# Table of density, band gap and volume per atom for crystals of space group P3m1

For each of the 12 crystals of space group P3m1 below, the density, band gap and volume per atom were calculated with AM05, using Quantum ESPRESSO.

```
crystal     density (g/cm³)  band gap (eV)  volume per atom (Å³)
ZnBeS2                 3.43           3.01                  16.7
MgZnS2                 3.04           2.42                  21.0
MgCdS2                 3.49           1.93                  23.9
MgZn3Se4               4.76           1.45                  23.4
GaAlAs2                4.47           0.91                  22.9
ZrSiC2                 4.52           0.88                  13.2
ZnSiN2                 4.82           0.73                  10.5
YInN2                  5.81           0.58                  16.6
MgBeHg2Te4             6.20           0.24                  31.6
NbVC                   7.06           0.00                  12.2
NbMoCN                 8.53           0.00                  10.5
TaMoCO                11.85           0.00                  10.7
```

- On the whole, the band gap tends to be smaller where the density is higher.
- ZnBeS2 does not follow this pattern: its density is higher than that of MgZnS2 (3.43 g/cm³ against 3.04 g/cm³), yet its band gap is larger (3.01 eV against 2.42 eV).
- Averaged over the 3 crystals that contain sulfur, the band gap is 2.45 eV, compared with 0.53 eV for the others.